Survey of mean nearest-neighbour distance, band gap and lattice parameter c across crystals with the wurtzite structure

This table reports calculated mean nearest-neighbour distance, band gap and lattice parameter c for 8 crystals with the wurtzite structure. All values come from rSCAN calculations performed in VASP 6.6.1.

| crystal | mean nearest-neighbour distance (Å) | band gap (eV) | c (Å) |
|---|---|---|---|
| BeO | 1.64 | 8.599 | 4.36 |
| MgSe | 2.57 | 3.304 | 6.80 |
| ZnSe | 2.45 | 1.893 | 6.57 |
| ZnTe | 2.65 | 1.794 | 7.10 |
| AlSb | 2.67 | 1.352 | 7.18 |
| ZnO | 1.97 | 1.241 | 5.22 |
| SiSn | 2.61 | 0.428 | 7.01 |
| InSb | 2.84 | 0.000 | 7.62 |

InSb shows the largest mean nearest-neighbour distance in the set, 2.84 Å, while the smallest mean nearest-neighbour distance, 1.64 Å, is found for BeO. The order of the crystals by mean nearest-neighbour distance is identical to their order by lattice parameter c.